**Results for crystals that contain nitrogen: transverse speed of sound, minimum direct gap and Young's modulus**

The table below holds the transverse speed of sound, minimum direct gap and Young's modulus of 8 crystals that contain nitrogen, obtained from rev-vdW-DF2 calculations performed in Quantum ESPRESSO 7.5.

| crystal | transverse speed of sound (km/s) | minimum direct gap (eV) | Young's modulus (GPa) |
|---|---|---|---|
| InBAsN (Amm2) | 2.153 | 0.75 | 56.82 |
| GaBAsN (Amm2) | 2.737 | 1.45 | 84.19 |
| AlBAsN (Amm2) | 3.065 | 2.20 | 80.79 |
| AlBN2 (Pm) | 5.224 | 3.05 | 196.40 |
| AlN (zinc blende) | 6.139 | 4.02 | 300.83 |
| AlN (NiAs type) | 6.758 | 4.94 | 435.73 |
| BN (zinc blende) | 10.507 | 8.90 | 858.12 |
| BN (wurtzite) | 10.532 | 8.32 | 858.96 |

In most cases, the transverse speed of sound is higher where the Young's modulus is higher. Compared with AlBAsN, GaBAsN has a higher Young's modulus, 84.19 GPa against 80.79 GPa, and nevertheless a lower transverse speed of sound, 2.737 km/s against 3.065 km/s.